Crystals that contain oxygen: formation energy, maximum atomic spin moment and volume per atom

Using VASP 6.6.1 with PBE+U, we calculated the formation energy, maximum atomic spin moment and volume per atom of 9 crystals that contain oxygen. The table summarises these values.

```
crystal     structure  formation energy (eV/atom)  max. spin moment of an atom (μB)  volume per atom (Å³)
Na2MnCr2O7    P-42_1m                      −1.906                              4.51                  15.5
MnAlNiO4         Imma                      −2.224                              4.28                  10.4
FeAg5Si2O8         C2                      −1.542                              4.24                  14.3
Mn2Te3O9       P6_3/m                      −1.603                              4.08                  17.0
K2Mn3PdO6        R-3m                      −1.551                              3.68                  17.6
Li4VCr3O8          C2                      −2.426                              2.91                   9.2
K3CrNiO4         Cmcm                      −1.543                              2.86                  17.4
Ca3NiRhO6        R-3c                      −2.377                              1.75                  12.2
V2PbBi2O9      Cmc2_1                      −2.001                              0.00                  13.6
```

There is a general tendency for the formation energy to be higher in crystals whose volume per atom is larger. An exception appears with Mn2Te3O9 and FeAg5Si2O8. The formation energy of Mn2Te3O9 is lower (−1.603 eV/atom, against −1.542 eV/atom for FeAg5Si2O8), even though Mn2Te3O9 has the larger volume per atom (17.0 Å³, against 14.3 Å³).